# Calculated band gaps for crystals that contain gallium

The band gaps shown here for 10 crystals that contain gallium come from revPBE calculations run in Quantum ESPRESSO. Before these calculations, all structures were relaxed with PBE. No calculation is involved in the mean atomic mass, which is taken from the formula.

| crystal | structure | mean atomic mass (u) | band gap (eV) |
|---|---|---|---|
| ScGaO3 | R3c | 32.5 | 3.70 |
| Ga2TeS2 | I4_1md | 66.2 | 2.07 |
| InGaZnO4 | R3m | 44.8 | 1.24 |
| Ga5Sb2AsP2 | P1 | 72.9 | 0.45 |
| GaIn2N3 | Cc | 56.9 | 0.24 |
| Zr6Ga2Co | P-62m | 82.9 | 0.00 |
| GaSb | zinc blende | 95.7 | 0.00 |
| Ga2In2SbAs3 | R3m | 89.5 | 0.00 |
| Zr6Ga2Ag | P-62m | 88.3 | 0.00 |
| AlGa2InSbAs3 | R3m | 78.5 | 0.00 |

The 4 crystals that contain antimony have a mean band gap of 0.11 eV, the others one of 1.21 eV. As a rule, a larger band gap goes with a lower mean atomic mass in this table, though not in every case. One exception is Ga2TeS2: its band gap is larger than that of InGaZnO4 (2.07 eV against 1.24 eV), yet its mean atomic mass is higher (66.2 u against 44.8 u).